## Calculated band gaps of crystals of two elements

Listed below are the band gaps of 13 crystals of two elements. The numbers come from calculations with TASK as the method and VASP as the code. Structural relaxation was not part of these runs. It had been done before, with HSE06+D3. The mean atomic mass in the table is not a calculated result but follows directly from the formula.

```
crystal            mean atomic mass (u)  band gap (eV)
CO2 (Pa-3)                        14.67          9.751
N2O (Pnma)                        14.67          7.260
CF4 (C2/c)                        17.60         13.336
CS2 (P4_2/mnm)                    25.38          3.946
CS2 (rutile)                      25.38          3.947
GeF4 (C2/c)                       29.72          8.456
SeC (Pnma)                        45.49          3.683
MoS2 (R3m)                        53.36          1.278
SnS2 (R-3m)                       60.94          2.332
SiSe2 (CdI2 type)                 62.01          1.397
HfS2 (CdI2 type)                  80.87          2.038
Te2C (Pbcn)                       89.07          1.642
SbSe2 (C2/m)                      93.23          1.462
```

Crystals with a larger band gap tend to have a lower mean atomic mass. Compare HfS2 with MoS2: although HfS2 has the larger band gap, 2.038 eV as opposed to 1.278 eV, its mean atomic mass (80.87 u) is higher than that of MoS2 (53.36 u).